Computed effective hole mass and minimum direct gap for crystals of three elements

Calculations with RPBE, carried out in PySCF, provide the effective hole mass and minimum direct gap of the 9 crystals of three elements listed below. The calculations were performed on structures that had been relaxed beforehand with PBEsol. The mean atomic mass is included for reference. It is determined by the formula, not by the calculations.

| crystal | hole mass (mₑ) | minimum direct gap (eV) | mean atomic mass (u) |
|---|---|---|---|
| TiSnO3 (cubic perovskite) | 0.349 | 1.14 | 43 |
| TiCdN2 (R-3m) | 0.327 | 1.18 | 47 |
| PbTiO3 (cubic perovskite) | 0.410 | 1.55 | 61 |
| Al3SbAs2 (P3m1) | 0.235 | 0.74 | 59 |
| Sc5GaN6 (P2/m) | 0.388 | 0.35 | 32 |
| Cd2PbS3 (Cc) | 1.057 | 2.12 | 88 |
| CaPbTe2 (R-3m) | 0.251 | 1.52 | 126 |
| LiAgCl2 (P4/mmm) | 0.605 | 3.86 | 46 |
| BiSbTe3 (Pnma) | 0.167 | 0.39 | 143 |

As a rule, though not without exceptions, the crystals with the larger minimum direct gap are also those with the larger effective hole mass. One exception is CaPbTe2, compared with Sc5GaN6. Although the minimum direct gap of CaPbTe2 is larger (1.52 eV against 0.35 eV), its effective hole mass (0.251 mₑ) is smaller than that of Sc5GaN6 (0.388 mₑ). At 1.057 mₑ, the effective hole mass of Cd2PbS3 is the largest in this set. That of BiSbTe3, at 0.167 mₑ, is the smallest.